## Mean nearest-neighbour distance and electronic permittivity of crystals that contain hydrogen

The 13 crystals that contain hydrogen in the following table were each treated with PBEsol in VASP 6.6.1, and the table shows the calculated mean nearest-neighbour distance and electronic permittivity.

```
crystal,structure,mean nearest-neighbour distance (Å),electronic relative permittivity
K2HBr,P4/mmm,3.146,2.7
Rb3KH4,Pm-3m,2.928,2.9
K4H3F,Pm-3m,2.749,2.6
Ba2HN,P-3m1,2.749,7.8
Ca2HN,P-3m1,2.445,5.6
LiSrH3,cubic perovskite,2.033,5.0
Sr2OsH6,Fm-3m,1.939,4.4
LiAlH4,P-43m,1.665,3.4
Ba2H3NO6,P-62m,1.371,3.0
NaLiH4N2,Fdd2,1.336,2.8
LiH2N,Fddd,1.287,2.8
LaH3O3,P6_3/m,1.199,3.5
ScH3O3,P6_3/m,1.156,3.8
```

At the top of the range for electronic permittivity is Ba2HN, with 7.8. At the bottom is K4H3F, with 2.6. For this set of crystals, the electronic permittivity neither rises nor falls consistently with the mean nearest-neighbour distance. Averaged over the 3 crystals that contain potassium, the electronic permittivity is 2.7. The remaining crystals average 4.2.